Volume per atom and band gap in crystals of space group I-4m2 that contain oxygen

Below are 6 crystals of space group I-4m2 that contain oxygen. For each, the volume per atom and band gap are given. The values come from PBE calculations in Quantum ESPRESSO 7.5. PBE tends to underestimate band gaps compared with measurement. With PBE, volumes usually come out slightly above measured values. Densities come out slightly below.

```
crystal    volume per atom (Å³)  band gap (eV)
CdCo2O3                   13.19           0.00
NbCrO4                    12.21           0.00
LaNbSi2O8                 12.10           2.31
YNbSi2O8                  11.29           2.63
HfTiGe2O8                 11.39           2.75
ScNbSi2O8                 10.61           2.87
```

The volume per atom and the band gap tend to move in opposite directions. A larger volume per atom usually comes with a smaller band gap. Not every pair fits. For HfTiGe2O8 the volume per atom is 11.39 Å³ and the band gap is 2.75 eV. For YNbSi2O8 they are 11.29 Å³ and 2.63 eV. The band gap of HfTiGe2O8 is larger, although its volume per atom is larger.

The band gap decreases step by step in ScNbSi2O8 2.87 eV, YNbSi2O8 2.63 eV, LaNbSi2O8 2.31 eV. Only one element changes, down the group. Of the crystals listed, 3 contain silicon. Mean band gap: 2.60 eV. Mean for the remainder: 0.92 eV.